This brief covers 9 crystals that contain indium. Their band gaps were calculated with r2SCAN, run in the unnamed code. Structures come from an earlier relaxation with PBE. Mean atomic masses are taken from the formulae, not from the calculations.

\begin{tabular}{lrrr}
\hline
crystal & structure & mean atomic mass (u) & band gap (eV) \\
\hline
In6CoCu2Au3 & P2/m & 122.15 & 0.00 \\
In4SbAs2P & Pmm2 & 95.23 & 0.00 \\
In3As2P & Imm2 & 87.55 & 0.17 \\
GaIn2As2N & Imm2 & 77.20 & 0.00 \\
Mn6InAuC2 & P4/mmm & 66.54 & 0.00 \\
GaIn3N4 & Cm & 58.78 & 0.21 \\
Ga3InN4 & Cm & 47.50 & 1.21 \\
Ga5InN6 & P3m1 & 45.62 & 1.04 \\
LiGaInCuO4 & P3m1 & 39.88 & 0.42 \\
\hline
\end{tabular}

Where the mean atomic mass is higher, the band gap is mostly smaller. For In3As2P and Mn6InAuC2 the order is different: In3As2P has the higher mean atomic mass (87.55 u versus 66.54 u), while its band gap (0.17 eV) is larger than that of Mn6InAuC2 (0.00 eV). Splitting the table, the 5 crystals that contain gallium give a mean band gap of 0.58 eV, and the rest give 0.04 eV.